The table lists the mean nearest-neighbour distance and minimum direct gap of 9 crystals of three elements, as calculated with BLYP in Quantum ESPRESSO 7.5.

```
crystal,structure,mean nearest-neighbour distance (Å),minimum direct gap (eV)
SiGeO4,Cmmm,1.84,2.4
SnSiO4,Cmmm,1.87,1.6
HfSiO4,Cmmm,1.88,1.9
InAlN2,R3m,1.98,0.8
YNbO4,P-4m2,2.11,2.0
Ca3PbF8,Pm-3m,2.44,5.7
LaOF,R-3m,2.50,4.2
LaOF,half-Heusler,2.53,4.6
Sr3PbF8,Pm-3m,2.57,5.8
```

- Where the minimum direct gap is larger, the mean nearest-neighbour distance is usually larger too.
- This does not hold for SiGeO4 and InAlN2. The minimum direct gap of SiGeO4 is larger, 2.4 eV against 0.8 eV, while its mean nearest-neighbour distance is smaller, 1.84 Å against 1.98 Å.
- A minimum direct gap of 5.8 eV is calculated for Sr3PbF8, the largest value in the table. The smallest, 0.8 eV, belongs to InAlN2.